Crystals of the NiAs type that contain nitrogen: lattice parameter c and mean nearest-neighbour distance

All values in the table below are results of calculations with r2SCAN in VASP. They give the lattice parameter c and mean nearest-neighbour distance of 7 crystals of the NiAs type that contain nitrogen.

| crystal | c (Å) | mean nearest-neighbour distance (Å) |
|---|---|---|
| GaN | 5.040 | 2.13 |
| PaN | 6.048 | 2.49 |
| InN | 5.652 | 2.35 |
| TcN | 5.655 | 2.15 |
| WN | 5.783 | 2.18 |
| AlN | 4.836 | 2.03 |
| TiN | 5.118 | 2.12 |

The largest mean nearest-neighbour distance in the table belongs to PaN, with 2.49 Å, and the smallest to AlN, with 2.03 Å. A larger lattice parameter c goes, as a rule, with a larger mean nearest-neighbour distance. An exception is TcN compared with InN. Although TcN has the larger lattice parameter c, 5.655 Å against 5.652 Å, its mean nearest-neighbour distance of 2.15 Å is smaller than the 2.35 Å of InN. The series AlN 2.03 Å, GaN 2.13 Å, InN 2.35 Å differs in one element only, taken from successive periods of the same group. The mean nearest-neighbour distance increases monotonically along it.